## Crystals that contain oxygen: maximum atomic spin moment and formation energy

Listed below are 11 crystals that contain oxygen with their maximum atomic spin moment and formation energy, as computed with PBE in GPAW 26.7.0. Values of the mean atomic mass were not calculated but follow from the composition stated in the formula.

```
crystal     structure  mean atomic mass (u)  max. spin moment of an atom (μB)  formation energy (eV/atom)
FeRuBi2O6          R3                 67.09                               3.7                     -1.0329
HfFe2PbO6          R3                 59.34                               3.7                     -1.7800
BaSrVSbO6          Pm                 49.36                               0.6                     -2.2408
VWO5             I4mm                 44.97                               0.2                     -2.0720
HfTi2NbO8        C2/m                 41.26                               0.3                     -2.9831
MnCrO2       I4_1/amd                 34.73                               4.1                     -1.0977
ZrTi2NbO8        C222                 33.99                               0.2                     -2.9972
Mg2Zn2CoO5       Imm2                 31.83                               2.5                     -1.6818
MnFeO3            R-3                 31.76                               3.5                     -1.4610
TiVO4           I-4m2                 27.13                               1.0                     -2.6212
TiVO4            Pmmm                 27.13                               1.0                     -2.6211
```

In general, the formation energy is higher where the maximum atomic spin moment is larger. TiVO4 (I-4m2) departs from this tendency: its maximum atomic spin moment is larger than that of VWO5 (1.0 μB against 0.2 μB), yet its formation energy is lower (-2.6212 eV/atom against -2.0720 eV/atom).